For 17 crystals of two elements, effective hole mass and band gap were calculated with mBJ in VASP 6.6.1 and are tabulated below. Structures were relaxed beforehand with HSE06.

```
crystal	structure	hole mass (mₑ)	band gap (eV)
PbTe	rock salt	0.1	1.18
CaF2	fluorite	2.3	10.23
GeO2	P4_12_12	3.6	6.34
MgS	P3m1	1.3	5.06
CdS	P3m1	0.6	2.61
ZrO2	Pca2_1	2.1	4.85
HfO2	Pca2_1	2.1	6.06
GeSe2	P4_12_12	0.9	1.78
CdSe	wurtzite	0.4	1.96
BP	zinc blende	0.3	2.06
PbSe	rock salt	0.2	0.95
SnSe2	I-42d	0.8	2.21
Al4C3	R-3m	0.8	2.02
GeS2	P4_12_12	1.1	2.77
GeTe	R3m	0.2	0.62
GeTe2	P4_12_12	0.6	0.86
CdS	zinc blende	0.5	2.60
```

The band gap ranges from 0.62 eV for GeTe to 10.23 eV for CaF2. Crystals with a larger effective hole mass mostly have a larger band gap as well. Counter to this, the band gap of GeSe2 (1.78 eV) is smaller than that of CdS (zinc blende) (2.60 eV), although GeSe2 has the larger effective hole mass (0.9 mₑ against 0.5 mₑ). Replacing one element by its heavier group neighbours lowers the band gap each time: GeO2 6.34 eV, GeS2 2.77 eV, GeSe2 1.78 eV, GeTe2 0.86 eV. Crystals that contain oxygen (3 in total) average 5.75 eV in band gap, the others 2.64 eV.